The following 12 crystals of two elements were calculated with PBE. The program was CP2K 2026.2. The table shows their shear modulus and Debye temperature. One column differs in kind. The mean atomic mass follows from the formula and is not a calculated result.

| crystal | structure | shear modulus (GPa) | elastic Debye temperature (K) | mean atomic mass (u) |
|---|---|---|---|---|
| SnC | zinc blende | 87.2 | 467.5 | 65 |
| NbMo2 | Fmmm | 97.1 | 417.0 | 95 |
| WMo | CsCl type | 137.2 | 405.0 | 140 |
| Nb3W | P4/mmm | 38.4 | 243.0 | 116 |
| Ti3Zn | Cu3Au type | 52.8 | 412.7 | 52 |
| AlN | zinc blende | 121.2 | 925.7 | 20 |
| GePb | wurtzite | 18.9 | 170.0 | 140 |
| LaPd3 | Cu3Au type | 46.1 | 268.6 | 115 |
| PbTe | rock salt | 24.8 | 178.7 | 167 |
| CrN | I4/mmm | 160.0 | 812.5 | 33 |
| ScP | rock salt | 64.9 | 545.4 | 38 |
| Re3W | P4/mmm | 127.8 | 338.6 | 186 |

Among these crystals, the Debye temperature of AlN is highest, namely 925.7 K. That of GePb is lowest, namely 170.0 K. Crystals with a higher mean atomic mass tend to have a lower Debye temperature. The rule is not strict. Compare Re3W and GePb. The mean atomic mass of Re3W is higher, at 186 u against 140 u. Yet its Debye temperature is higher: 338.6 K against 170.0 K.